### Table of volume per atom, density and formation energy for crystals of space group C2/m

The table lists the volume per atom, density and formation energy of 9 crystals of space group C2/m, calculated with PBEsol in VASP. The mean atomic mass needed no calculation beyond the formula.

| crystal | volume per atom (Å³) | density (g/cm³) | formation energy (eV/atom) | mean atomic mass (u) |
|---|---|---|---|---|
| Y3Sc4N7 | 12.5 | 5.2 | -1.9518 | 38.90 |
| WMoN2 | 9.9 | 12.9 | -0.5265 | 76.95 |
| Zr6C5 | 14.0 | 6.6 | -0.9151 | 55.22 |
| Li3Co2CuO6 | 8.2 | 5.1 | -1.4410 | 24.85 |
| Na6ZnSb2 | 27.6 | 3.0 | -0.2449 | 49.65 |
| Al3Ni | 13.9 | 4.2 | -0.2258 | 34.91 |
| Cr2Mo2C3 | 10.3 | 7.6 | -0.1038 | 47.42 |
| TaNb3V2C6 | 10.3 | 8.5 | -0.5715 | 52.80 |
| CsK2La3S6 | 29.6 | 3.8 | -1.9037 | 68.35 |

Of all entries, the volume per atom was largest for CsK2La3S6 (29.6 Å³) and smallest for Li3Co2CuO6 (8.2 Å³). As a tendency, crystals with a higher density showed a smaller volume per atom. A counterexample was Cr2Mo2C3 compared with Li3Co2CuO6. Its density of 7.6 g/cm³ exceeded the 5.1 g/cm³ of Li3Co2CuO6, but its volume per atom of 10.3 Å³ was larger than the 8.2 Å³ of Li3Co2CuO6. Cr2Mo2C3 had the larger volume per atom, yet it was denser than Li3Co2CuO6. The reason was the mean atomic mass, 47.42 u for Cr2Mo2C3 and 24.85 u for Li3Co2CuO6. Some of these crystals exist only on paper, and the calculations did not show whether all of them can be made.